### Band gap and minimum optical phonon frequency of crystals of space group Pnma

The table below lists the band gap and minimum optical phonon frequency of 8 crystals of space group Pnma, calculated with PBEsol in the unnamed code.

```
crystal  band gap (eV)  min. optical phonon at Γ (cm⁻¹)
CaF2              7.71                             84.7
ThO2              3.42                             60.2
LuTa3O9           2.77                             42.4
ThS2              0.74                             47.6
ThSe2             0.39                             41.9
CoSi              0.00                            143.4
TiPtSi            0.00                             77.4
ThTe2             0.00                             39.9
```

Knowing the band gap of a crystal in this table tells us little about its minimum optical phonon frequency.